Calculations with PBE in VASP 6.6.1 provide the density and volume per atom of 7 crystals that contain silicon, which are set out in the table below. The mean atomic mass listed in the table is not a result of the calculations but follows directly from the chemical formula.

```
crystal            density (g/cm³)  volume per atom (Å³)  mean atomic mass (u)
TaSi2 (Pm)                     8.0                 16.49                    79
Co5RuSi6 (P4/mmm)              7.0                 11.17                    47
HfSiO4 (R3m)                   4.4                 16.87                    45
Ti3MoSi8 (P4/mmm)              4.6                 14.11                    39
Al2Si (Imma)                   2.7                 17.11                    27
Si2N (P2)                      3.1                 12.57                    23
SiN (rock salt)                3.6                  9.64                    21
```

Within this set, TaSi2 has the highest density, at 8.0 g/cm³, whereas Al2Si has the lowest density, at 2.7 g/cm³. On the whole, crystals with a higher mean atomic mass also tend to have a higher density, although the tendency is not without exceptions. The comparison between Al2Si and SiN does not fit this picture. The mean atomic mass of Al2Si is 27 u, higher than the 21 u of SiN, but the density of Al2Si is lower, at 2.7 g/cm³ compared with 3.6 g/cm³. That Al2Si is less dense than SiN even though its atoms are heavier is explained by the room they occupy: 17.11 Å³ per atom in Al2Si, compared with 9.64 Å³ in SiN. Volumes calculated with PBE tend to be slightly larger than measured ones, which makes the resulting densities slightly too low.